## Crystals that contain barium: minimum direct gaps

The table lists the minimum direct gaps of 12 crystals that contain barium, calculated with LDA (VWN) in FLEUR. Prior to these calculations, all structures were relaxed with r2SCAN. The mean atomic mass is not a calculated result but follows directly from the chemical formula.

```
crystal     structure  minimum direct gap (eV)  mean atomic mass (u)
Ba2ZrSnO6       Fm-3m                    4.040                    58
Ba2LaSbO6       Fm-3m                    4.039                    63
Ba2YSbO6        Fm-3m                    3.853                    58
Ba2LuSbO6       Fm-3m                    3.496                    67
BaSrZr2O6       I-42m                    3.460                    50
BaSrZr2O6      P4/mmm                    3.220                    50
BaSrHfTiO6      F-43m                    2.411                    55
BaCaTi2O6        P4mm                    2.272                    37
BaZrGa2O6      P4/mmm                    2.194                    46
BaO          P6_3/mmc                    2.030                    77
Ba3SbN       P6_3/mmc                    0.754                   110
BaTaNO2        P4/mmm                    0.191                    73
```

Among the listed crystals, the minimum direct gap of Ba2ZrSnO6 is largest and that of BaTaNO2 is smallest, with 4.040 eV and 0.191 eV respectively. The mean atomic mass and the minimum direct gap appear to be unrelated for the crystals listed here.